Each row of the table is one of 15 point defects in crystals that contain tantalum, and the columns give its distance to the site's neighbours and change in volume per atom. The numbers were calculated in UPET with PET-OMat-S.

| crystal | crystal structure | defect | mean distance to neighbours (Å) | change in volume (%) |
|---|---|---|---|---|
| Na2TaZnO4 | P-6m2 | 25% N | 2.0561 | −5.3 |
| Ta5Al2C3 | R-3m | 16.7% Ge | 2.9806 | −0.3 |
| Ta5Ge3 | I4/mcm | 16.7% As | 2.8125 | −0.1 |
| Ta2Ni | I4/mcm | 6.25% Co | 2.5835 | 0.0 |
| TiTaAl4 | Amm2 | Ga-doped, cell of 36 atoms | 2.8507 | 0.0 |
| Ta2GaC | P6_3/mmc | Zn-doped, cell of 32 atoms | 2.9879 | 0.1 |
| TaMnSi | P-62m | As-doped, cell of 27 atoms | 2.4879 | 0.6 |
| TaNbO5 | Pmc2_1 | 10% N | 2.0191 | 1.4 |
| Ta2SiGe | Pmm2 | Sn-doped, cell of 32 atoms | 2.9761 | 1.4 |
| TaNbC | P3m1 | 11.1% Pb | 2.5230 | 1.6 |
| TaV2 | cubic Laves | 25% Sc | 3.0439 | 2.3 |
| Ta | bcc | 12.5% Zr | 2.8969 | 2.5 |
| Ta6Ni16Si7 | Fm-3m | Bi-doped, cell of 29 atoms | 2.4586 | 4.1 |
| Zr3Ta4C7 | C2/m | 14.3% P | 2.4960 | 6.4 |
| Ta5NbC6 | P2/m | 16.7% P | 2.4899 | 7.8 |

In this table the change in volume per atom and the distance to the site's neighbours show no clear relation. Averaging the distance to the site's neighbours over the 3 crystals that contain niobium gives 2.3440 Å. The same average over the other crystals gives 2.7192 Å.